Calculated distance to the site's neighbours, substitution energy and gap between filled and empty levels of arsenic-doped crystals that contain phosphorus

Calculations with PBEsol in VASP have given us the distance to the site's neighbours, substitution energy and gap between filled and empty levels of 11 arsenic-doped crystals that contain phosphorus, which are set out in the table below.

| crystal | crystal structure | defect | mean distance to neighbours (Å) | substitution energy (eV) | gap between filled and empty levels (eV) |
|---|---|---|---|---|---|
| KPTeH2O3 | Cm | As-doped, cell of 32 atoms | 1.75 | 2.5 | 1.94 |
| Al2GaP3 | Imm2 | As-doped, cell of 30 atoms | 2.43 | 0.3 | 1.43 |
| GaAlP2 | P-4m2 | As-doped, cell of 32 atoms | 2.43 | 0.3 | 1.41 |
| Na4HgP2 | R-3m | As-doped, cell of 28 atoms | 2.48 | −0.1 | 0.86 |
| Al3Sb2P | Imm2 | As-doped, cell of 30 atoms | 2.49 | 0.2 | 0.79 |
| GaP | R-3m | As-doped, +0.75% biaxial strain in the (0001) plane, cell of 28 atoms | 2.42 | 0.2 | 0.69 |
| Al3Ga3Sb2P4 | Pmm2 | As-doped, cell of 24 atoms | 2.47 | −0.5 | 0.68 |
| Al2In2SbP3 | Pm | As-doped, cell of 32 atoms | 2.54 | 0.1 | 0.67 |
| In2PO5 | P-1 | As-doped, cell of 32 atoms | 2.23 | 6.3 | 0.09 |
| GaInSbP | P3m1 | As-doped, cell of 32 atoms | 2.58 | 0.0 | 0.00 |
| Au2P3 | C2/m | As-doped, cell of 30 atoms | 2.37 | 0.2 | 0.00 |

The table suggests that a larger distance to the site's neighbours goes, more often than not, with a lower substitution energy. This tendency does not hold everywhere. As-doped Al2In2SbP3 has a larger distance to the site's neighbours than As-doped Al3Ga3Sb2P4 (2.54 Å against 2.47 Å), yet its substitution energy of 0.1 eV is higher than the −0.5 eV of As-doped Al3Ga3Sb2P4. The 4 crystals that contain antimony have a mean distance to the site's neighbours of 2.52 Å, against 2.30 Å for the remaining ones. The distance to the site's neighbours ranges from 1.75 Å for As-doped KPTeH2O3 up to 2.58 Å for As-doped GaInSbP.

Defect energies are reported for neutral defects, with atoms exchanged against the pure elements.